**Crystals of 5 elements: elastic constant C13 and mean nearest-neighbour distance**

Calculations with PBE in the unnamed plane-wave code give the elastic constant C13 and mean nearest-neighbour distance of the 10 crystals of 5 elements shown in the table.

| crystal | structure | C13 (GPa) | mean nearest-neighbour distance (Å) |
|---|---|---|---|
| In2Ag2IBr2Cl | P4mm | 1 | 2.89 |
| CsKPtBr3Cl3 | R3m | 4 | 2.68 |
| BaSrCa2N2Cl2 | R3m | 25 | 2.66 |
| Zn3Hg3TeSe3S2 | P31m | 31 | 2.50 |
| Al4In4Sb3AsP4 | R3m | 28 | 2.49 |
| TaNbAl2Pb4O12 | I4/mmm | 112 | 2.11 |
| Na3LiNb2Sb2O12 | R3 | 76 | 2.05 |
| YScAlBiO6 | R3 | 91 | 2.05 |
| ScAlGaBiO6 | R3 | 70 | 2.00 |
| ZnCdGeSnO6 | R3 | 41 | 1.95 |

The elastic constant C13 ranges from 1 GPa for In2Ag2IBr2Cl to 112 GPa for TaNbAl2Pb4O12. The mean nearest-neighbour distance and the elastic constant C13 tend to run in opposite directions: where the mean nearest-neighbour distance is larger, the elastic constant C13 is usually lower.

An exception: TaNbAl2Pb4O12 has a larger mean nearest-neighbour distance than ZnCdGeSnO6 (2.11 Å and 1.95 Å), but the elastic constant C13 of TaNbAl2Pb4O12, 112 GPa, is higher than that of ZnCdGeSnO6, 41 GPa. Averaged over the 5 crystals that contain oxygen, the elastic constant C13 is 78 GPa, compared with 18 GPa for the remaining crystals.